**Crystals that contain scandium: Fermi velocity and density**

This page collects calculated Fermi velocity and density for 10 crystals that contain scandium. The calculations were carried out in GPAW 26.7.0 at the SCAN level.

```
crystal             mean Fermi velocity (×10⁵ m/s)  density (g/cm³)
ScPt (CsCl type)                             9.253           11.487
ScPd3 (Cu3Au type)                           3.998            9.696
ScInNi2 (Heusler)                            5.132            7.752
ScRu (CsCl type)                             6.044            7.468
ScGa2Mo (Pmm2)                               3.391            6.873
LiSc2Pt (Heusler)                            2.264            6.862
ScGa3 (Cu3Au type)                           6.547            6.255
ScSe (rock salt)                             6.812            5.057
ScAl (CsCl type)                             4.892            3.137
MgSc (CsCl type)                             3.648            2.480
```

Between Fermi velocity and density, no clear connection can be made out for these crystals. The Fermi velocity of ScPt, 9.253 ×10⁵ m/s, is the highest value in the table. At the other end, 2.264 ×10⁵ m/s is obtained for LiSc2Pt.